A table of computed change in volume per atom, substitution energy and distance to the site's neighbours for tin-doped crystals that contain antimony

Computed values of the change in volume per atom, substitution energy and distance to the site's neighbours are given for 11 tin-doped crystals that contain antimony. We used PBEsol within VASP.

```json
[
  {"crystal": "Na3Sb", "crystal structure": "Cmcm", "defect": "Sn-doped, −1.2% biaxial strain in the (11-20) plane, cell of 32 atoms", "change in volume (%)": 0.29, "substitution energy (eV)": 1.45, "mean distance to neighbours (Å)": 3.284},
  {"crystal": "Ti4AlSbC2", "crystal structure": "P-6m2", "defect": "Sn-doped, cell of 32 atoms", "change in volume (%)": 0.69, "substitution energy (eV)": -0.62, "mean distance to neighbours (Å)": 3.014},
  {"crystal": "MgZrSb2", "crystal structure": "R-3m", "defect": "Sn-doped, cell of 28 atoms", "change in volume (%)": -0.28, "substitution energy (eV)": 0.86, "mean distance to neighbours (Å)": 2.947},
  {"crystal": "Nb6BiSb", "crystal structure": "Pm-3", "defect": "Sn-doped, cell of 32 atoms", "change in volume (%)": 0.17, "substitution energy (eV)": 0.41, "mean distance to neighbours (Å)": 2.946},
  {"crystal": "Hf4CoIr3Sb4", "crystal structure": "P-43m", "defect": "Sn-doped, cell of 24 atoms", "change in volume (%)": 0.24, "substitution energy (eV)": 0.67, "mean distance to neighbours (Å)": 2.939},
  {"crystal": "TiSb2", "crystal structure": "I4/mcm", "defect": "Sn-doped, cell of 24 atoms", "change in volume (%)": -0.01, "substitution energy (eV)": 0.15, "mean distance to neighbours (Å)": 2.918},
  {"crystal": "In3SbAs2", "crystal structure": "I-4m2", "defect": "Sn-doped, cell of 30 atoms", "change in volume (%)": -0.01, "substitution energy (eV)": 0.81, "mean distance to neighbours (Å)": 2.761},
  {"crystal": "Al3Sb2As", "crystal structure": "P3m1", "defect": "Sn-doped, cell of 36 atoms", "change in volume (%)": -0.09, "substitution energy (eV)": 0.93, "mean distance to neighbours (Å)": 2.622},
  {"crystal": "Al3SbAs2", "crystal structure": "P3m1", "defect": "Sn-doped, cell of 24 atoms", "change in volume (%)": -0.23, "substitution energy (eV)": 0.89, "mean distance to neighbours (Å)": 2.615},
  {"crystal": "Al3Ga3Sb2P4", "crystal structure": "Pmm2", "defect": "Sn-doped, cell of 24 atoms", "change in volume (%)": -0.27, "substitution energy (eV)": 0.62, "mean distance to neighbours (Å)": 2.599},
  {"crystal": "LaFeSb2O6", "crystal structure": "R3", "defect": "Sn-doped, cell of 30 atoms", "change in volume (%)": -3.20, "substitution energy (eV)": 0.32, "mean distance to neighbours (Å)": 2.431}
]
```

- The change in volume per atom spans from -3.20 % for Sn-doped LaFeSb2O6 to 0.69 % for Sn-doped Ti4AlSbC2.
- We observe a positive trend between the change in volume per atom and the distance to the site's neighbours. Exceptions may occur.
- Sn-doped In3SbAs2 and Sn-doped MgZrSb2 run against this trend. Sn-doped In3SbAs2 has the larger change in volume per atom (-0.01 % against -0.28 %). Yet its distance to the site's neighbours is smaller (2.761 Å against 2.947 Å).

Each defect is neutral. Its energy is computed for atoms exchanged with the pure elements.